### A survey of crystals that contain nickel: computed volume per atom and Fermi velocity

The following table reports calculated values of the volume per atom and Fermi velocity for 9 crystals that contain nickel, obtained at the PBE level in VASP.

```
crystal   structure  volume per atom (Å³)  mean Fermi velocity (×10⁵ m/s)
CrFeNi2        P4mm                11.109                             2.8
Co2NiCu      I4/mmm                11.166                             2.6
MnCoNi2       F-43m                11.558                             1.5
ZnFeNi2        Pmmm                11.778                             3.7
TiFeCoNi       P4mm                12.285                             2.0
TiZnNi2        Pmmm                12.941                             3.0
AlNiPt         P3m1                13.745                             4.5
AlNiAg         I4mm                14.184                             7.1
NiPdBi2       P-3m1                21.600                             6.5
```

The data suggest that the Fermi velocity is generally higher in crystals whose volume per atom is larger. One pair that goes against it is MnCoNi2 and CrFeNi2. Although MnCoNi2 has the larger volume per atom, 11.558 Å³ compared with 11.109 Å³, its Fermi velocity of 1.5 ×10⁵ m/s is lower than the 2.8 ×10⁵ m/s of CrFeNi2. The largest volume per atom in the set belongs to NiPdBi2 (21.600 Å³), and the smallest to CrFeNi2 (11.109 Å³).